Table of maximum atomic spin moment, band gap, density of states near the Fermi level and formation energy for crystals that contain oxygen

This table contains maximum atomic spin moment, band gap, density of states near the Fermi level and formation energy of 6 crystals that contain oxygen, computed at the PBE level with GPAW 26.7.0.

| crystal | structure | max. spin moment of an atom (μB) | band gap (eV) | DOS within 0.2 eV of the Fermi level (states/eV per atom) | formation energy (eV/atom) |
|---|---|---|---|---|---|
| FeAgSeO | R3m | 3.2 | 0.000 | 0.9 | -0.276 |
| ZnCuO2 | P-4m2 | 0.5 | 0.000 | 0.6 | -0.846 |
| FeO | NiAs type | 3.5 | 0.000 | 0.6 | -0.814 |
| NaLaRu2O6 | I-42m | 1.2 | 0.000 | 0.5 | -1.670 |
| BaCaRu2O6 | Amm2 | 1.3 | 0.000 | 0.5 | -1.702 |
| TiCrO4 | Cmmm | 2.0 | 0.000 | 0.3 | -2.403 |

In general, the density of states near the Fermi level is higher where the formation energy is higher.